Fermi velocity and density of states near the Fermi level of crystals of space group Cmmm

The values in this table are Fermi velocity and density of states near the Fermi level for 8 crystals of space group Cmmm, calculated in VASP at the r2SCAN level. Before these calculations, the structures had been relaxed with a different method, PBE. The average atomic mass is just a consequence of the composition, so it is not an output of the calculations.

```
crystal,mean Fermi velocity (×10⁵ m/s),mean atomic mass (u),DOS within 0.2 eV of the Fermi level (states/eV per atom)
V3Mn,3.857,51.94,0.93
HfTiSi2,4.235,70.63,0.50
TiMo3,4.493,83.93,0.84
ZrHfSi2,4.676,81.47,0.42
TiSi,4.751,37.98,0.55
TaW,6.355,182.39,0.75
NbW,7.135,138.37,0.66
WMo,8.062,139.90,0.48
```

On the whole, the mean atomic mass rises along with the Fermi velocity: where the Fermi velocity is higher, the mean atomic mass is usually higher too. TiSi and HfTiSi2 are a case where the trend breaks. Although TiSi has the higher Fermi velocity, at 4.751 ×10⁵ m/s versus 4.235 ×10⁵ m/s, its mean atomic mass is lower, at 37.98 u versus 70.63 u. Averaged over the 3 entries that contain tungsten, the Fermi velocity is 7.184 ×10⁵ m/s, compared with 4.402 ×10⁵ m/s for the remaining ones.